## Point defects in crystals that contain zirconium, calculated defect formation energy and outward shift of the neighbours

For 11 point defects in crystals that contain zirconium, the defect formation energy and outward shift of the neighbours were calculated with PBE in Quantum ESPRESSO 7.5 and are given in the table.

| crystal | crystal structure | defect | defect formation energy (eV) | mean outward shift of neighbours (Å) |
|---|---|---|---|---|
| ZrTi2N3 | P-3m1 | Ti-on-Zr antisite, cell of 24 atoms | −0.01 | −0.058 |
| ZrTaC2 | P4/mmm | Ta-on-Zr antisite, cell of 32 atoms | 0.49 | −0.045 |
| ZrTiVN3 | P3m1 | N vacancy (next to 3 V and 3 Zr), cell of 23 atoms | 1.80 | 0.058 |
| Zr2HfN3 | I4/mmm | Hf vacancy, cell of 29 atoms | 2.11 | 0.129 |
| ZrPtSi | Pnma | Pt vacancy, cell of 23 atoms | 3.05 | −0.084 |
| Zr3N4 | Fd-3m | N vacancy, cell of 27 atoms | 3.06 | 0.088 |
| Zr3PtS8 | R-3m | Pt-on-Zr antisite, cell of 24 atoms | 3.90 | −0.144 |
| ZrVSi | P4/nmm | Si vacancy, cell of 23 atoms | 4.16 | −0.009 |
| ZrNbO4 | P-4m2 | O vacancy (next to 2 Zr), cell of 23 atoms | 4.87 | −0.178 |
| ZrO2 | I4_1/amd | O vacancy, cell of 29 atoms | 6.29 | 0.004 |
| BaZrO3 | Cmmm | Ba vacancy, +0.8% biaxial strain in the (110) plane, cell of 29 atoms | 8.30 | 0.103 |

Here defect formation energy and outward shift of the neighbours vary without a clear connection. The highest defect formation energy in the table belongs to the Ba vacancy in BaZrO3 (8.30 eV), the lowest to the Ti-on-Zr antisite in ZrTi2N3 (−0.01 eV). Convention: defects are neutral, and the reference for added or removed atoms is the pure elements.